## Calculated substitution energy, change in volume per atom and distance to the site's neighbours of point defects in crystals that contain yttrium

The table below lists the substitution energy, change in volume per atom and distance to the site's neighbours of 11 point defects in crystals that contain yttrium. I calculate all values with MACE-MPA-0 in MACE 0.3.16.

```json
[
  {"crystal": "YTaO4", "crystal structure": "P2_1", "defect": "N-doped, cell of 24 atoms", "substitution energy (eV)": 4.328, "change in volume (%)": 1.132, "mean distance to neighbours (Å)": 2.365},
  {"crystal": "LuY2ScO6", "crystal structure": "P3m1", "defect": "Mg-doped, cell of 40 atoms", "substitution energy (eV)": 3.433, "change in volume (%)": 0.055, "mean distance to neighbours (Å)": 2.476},
  {"crystal": "YAs", "crystal structure": "rock salt", "defect": "Si-doped, cell of 32 atoms", "substitution energy (eV)": 2.135, "change in volume (%)": 0.084, "mean distance to neighbours (Å)": 2.918},
  {"crystal": "Y4HfN5", "crystal structure": "I4/m", "defect": "P-doped, cell of 30 atoms", "substitution energy (eV)": 2.099, "change in volume (%)": 3.522, "mean distance to neighbours (Å)": 2.569},
  {"crystal": "YSc3B8", "crystal structure": "P6/mmm", "defect": "N-doped, cell of 24 atoms", "substitution energy (eV)": 1.283, "change in volume (%)": -0.721, "mean distance to neighbours (Å)": 1.789},
  {"crystal": "YNi5", "crystal structure": "P6/mmm", "defect": "Ca-doped, cell of 36 atoms", "substitution energy (eV)": 1.264, "change in volume (%)": 0.155, "mean distance to neighbours (Å)": 3.055},
  {"crystal": "YC2", "crystal structure": "I4/mmm", "defect": "Ca-doped, cell of 24 atoms", "substitution energy (eV)": 0.927, "change in volume (%)": 1.603, "mean distance to neighbours (Å)": 2.675},
  {"crystal": "YPtBi", "crystal structure": "half-Heusler", "defect": "Si-doped, cell of 24 atoms", "substitution energy (eV)": 0.363, "change in volume (%)": -2.058, "mean distance to neighbours (Å)": 2.662},
  {"crystal": "La4Y2O9", "crystal structure": "P3m1", "defect": "Hf-doped, cell of 45 atoms", "substitution energy (eV)": -0.036, "change in volume (%)": 0.453, "mean distance to neighbours (Å)": 2.030},
  {"crystal": "Y2ScAlN4", "crystal structure": "R-3m", "defect": "O-doped, cell of 32 atoms", "substitution energy (eV)": -3.197, "change in volume (%)": -0.125, "mean distance to neighbours (Å)": 2.357},
  {"crystal": "LaY4N5", "crystal structure": "R-3m", "defect": "O-doped, cell of 30 atoms", "substitution energy (eV)": -3.592, "change in volume (%)": -0.374, "mean distance to neighbours (Å)": 2.525}
]
```

I see no clear relation between the distance to the site's neighbours and the change in volume per atom in this table. Nearly the same distance to the site's neighbours, 2.675 Å for Ca-doped YC2 and 2.662 Å for Si-doped YPtBi, comes here with clearly different values of change in volume per atom: 1.603 % and -2.058 %. Of the crystals in the table, 3 contain scandium. Their mean distance to the site's neighbours is 2.207 Å, against 2.600 Å for the others. Ca-doped YNi5 has the largest distance to the site's neighbours in the table, 3.055 Å, and N-doped YSc3B8 the smallest, 1.789 Å. Each defect is neutral, and its energy is for atoms exchanged with the pure elements.